# Minimum direct gap, mean nearest-neighbour distance and formation energy of crystals that contain oxygen

GPAW 26.7.0 calculations with WC provided the minimum direct gap, mean nearest-neighbour distance and formation energy of the 9 crystals that contain oxygen in the table.

\begin{tabular}{lrrrr}
\hline
crystal & structure & minimum direct gap (eV) & mean nearest-neighbour distance (Å) & formation energy (eV/atom) \\
\hline
HfO2 & fluorite & 3.692 & 2.186 & -3.5100 \\
NaNbO3 & P4mm & 2.582 & 2.024 & -2.5752 \\
SiGe6O8 & F-43m & 2.441 & 1.835 & -1.4974 \\
MgTiO3 & cubic perovskite & 2.296 & 2.062 & -2.5883 \\
SiPb2O4 & I4/mmm & 2.085 & 2.037 & -1.6879 \\
SnSiO4 & P-4m2 & 1.821 & 1.841 & -1.7948 \\
MgZnO2 & Pmn2\_1 & 1.784 & 1.970 & -2.0710 \\
PbTiO3 & cubic perovskite & 1.560 & 2.124 & -2.3443 \\
SrTaNO2 & P4mm & 0.985 & 2.094 & -2.4365 \\
\hline
\end{tabular}

The formation energy tends to fall as the mean nearest-neighbour distance rises across the table. SiPb2O4 and MgZnO2 are one exception. SiPb2O4 has the larger mean nearest-neighbour distance of the two, 2.037 Å compared with 1.970 Å, while its formation energy, -1.6879 eV/atom, is higher than that of MgZnO2, -2.0710 eV/atom. NaNbO3 and SiPb2O4 differ little in mean nearest-neighbour distance, 2.024 Å compared with 2.037 Å, but considerably in formation energy, -2.5752 eV/atom compared with -1.6879 eV/atom. The mean nearest-neighbour distance ranges from 1.835 Å for SiGe6O8 to 2.186 Å for HfO2.